**Computed mean nearest-neighbour distance and formation energy of crystals that contain cadmium**

For 11 crystals that contain cadmium, the table gives the mean nearest-neighbour distance and formation energy as calculated with PET-OMat-S. The calculations were run in UPET 0.3.1.

```
crystal             structure  mean nearest-neighbour distance (Å)  formation energy (eV/atom)
CsCdBr3      cubic perovskite                                 3.04                     −1.3793
BaCd3Se4                Pm-3m                                 3.03                     −0.6996
ZnCd3SeS3                Ima2                                 2.47                     −0.6631
Cd5SeS4                    Cm                                 2.58                     −0.6399
Cd3PbSe4                 Amm2                                 2.73                     −0.5332
MgZnCdPbTe4                Cm                                 2.79                     −0.4783
Sr2Cd5Pt5               P-6m2                                 2.88                     −0.4741
Cd4TeSe2S                P2/m                                 2.71                     −0.4182
MgCd3Ge2                Pn-3m                                 2.84                      0.0217
CdSb                   P4/mmm                                 3.01                      0.0730
TiBeCdPb2              P4/nmm                                 2.71                      0.3466
```

Of all the crystals here, TiBeCdPb2 has the highest formation energy (0.3466 eV/atom), while CsCdBr3 has the lowest (−1.3793 eV/atom). Knowing the mean nearest-neighbour distance of one of these crystals doesn't tell you much about its formation energy.